## Properties of crystals that contain oxygen: band gaps

Listed here are 14 crystals that contain oxygen with their band gaps. The values were calculated with LDA, using Quantum ESPRESSO. Structural relaxation had been carried out earlier with PBE. Mean atomic masses are derived from the formulae, not from the calculations.

\begin{tabular}{lrr}
\hline
crystal & band gap (eV) & mean atomic mass (u) \\
\hline
HfO2 (P4\_2/mnm) & 3.804 & 70.16 \\
PbZrO3 (P4mm) & 2.135 & 69.28 \\
Ba2TaSbO6 (P4/mmm) & 0.000 & 67.34 \\
YAgSO (I-4m2) & 0.000 & 61.21 \\
Ca6SnPbO2 (Fm-3m) & 0.000 & 59.84 \\
SrHfO2F2 (R3m) & 4.584 & 56.02 \\
NaLiTa2O6 (R3) & 3.259 & 48.78 \\
La2TiFeO6 (P4/mmm) & 0.000 & 47.75 \\
GeSn3O8 (P2/m) & 0.497 & 46.40 \\
Sc2TiBiO6 (R32) & 0.000 & 44.28 \\
ZrO2 (P2\_1/c) & 3.526 & 41.07 \\
Li2TaNbO6 (R3) & 3.455 & 38.37 \\
TiNbO4 (Cmmm) & 0.000 & 34.13 \\
ZrTi3O8 (P-4m2) & 1.990 & 30.23 \\
\hline
\end{tabular}

A mean band gap of 0.497 eV is found for the 4 crystals that contain titanium, and one of 2.126 eV for the remainder. The values give no sign of a systematic link between the band gap and the mean atomic mass.